**Density of states near the Fermi level and surface energy across films that contain nitrogen**

Ran 12 films that contain nitrogen in the unnamed code with PBEsol. The table lists the resulting density of states near the Fermi level and surface energy.

| crystal | crystal structure | film | DOS within 0.2 eV of the Fermi level (states/eV per atom) | surface energy (J/m²) |
|---|---|---|---|---|
| Ta2CN(100) | Imm2 | 6.0 Å | 0.6 | 3.2 |
| HfTiCN(11-20) | R3m | 7.8 Å | 0.3 | 3.3 |
| WMoN2(100) | Pmm2 | 4.3 Å | 0.7 | 2.3 |
| Ti2N(110) | rutile | 13.9 Å | 0.7 | 2.7 |
| Zr2CN(10-10) | R-3m | 4.7 Å | 0.6 | 3.4 |
| Nb4CN(010) | P2_1/m | 7.8 Å | 0.8 | 3.1 |
| TaMoCN(11-20) | P-6m2 | 9.0 Å | 0.5 | 1.4 |
| HfN(001) | rock salt | 9.0 Å | 0.4 | 1.8 |
| Ta3CN2(010) | Cm | 7.4 Å | 0.5 | 3.3 |
| MgMnMo2N4(11-20) | P-3m1 | 4.3 Å | 0.6 | 3.0 |
| HfVN2(11-20) | P-6m2 | 7.3 Å | 0.7 | 2.4 |
| Zr2Ti2VN5(010) | Imm2 | 6.5 Å | 0.5 | 1.4 |

Split the table. The 6 crystals that contain carbon have a mean surface energy of 3.0 J/m². The remaining ones have 2.3 J/m². Surface energy shows no clear dependence on density of states near the Fermi level in these rows.